The maximum shift of a host atom and maximum gap near the Fermi level of lithium interstitials

The following table gives calculated values for 8 lithium interstitials: the maximum shift of a host atom and maximum gap near the Fermi level, obtained with r2SCAN+D3(BJ) in VASP 6.6.1.

```
crystal,crystal structure,defect,max. shift of a host atom (Å),max. gap near the Fermi level (eV)
ZrSnSe4,P-3m1,"Li interstitial, cell of 25 atoms",0.15,0.6
PtSn3Se8,P2/m,"Li interstitial, cell of 25 atoms",0.16,0.6
Al2CdSnO6,P-3m1,"Li interstitial, cell of 31 atoms",2.20,0.6
Ga2TeSe,P-6m2,"Li interstitial, cell of 33 atoms",0.09,0.7
InSe,P6_3/mmc,"Li interstitial, cell of 33 atoms",0.08,0.9
GaInS2,P-6m2,"Li interstitial, cell of 33 atoms",0.09,1.5
SnS2,CdI2 type,"Li interstitial, cell of 28 atoms",0.22,1.8
CdH2O2,P-3m1,"Li interstitial, cell of 31 atoms",0.76,2.2
```

In this table, the maximum gap near the Fermi level and the maximum shift of a host atom show no clear relation to each other. The 4 crystals that contain selenium have a mean maximum gap near the Fermi level of 0.7 eV. For the others, the mean is 1.5 eV.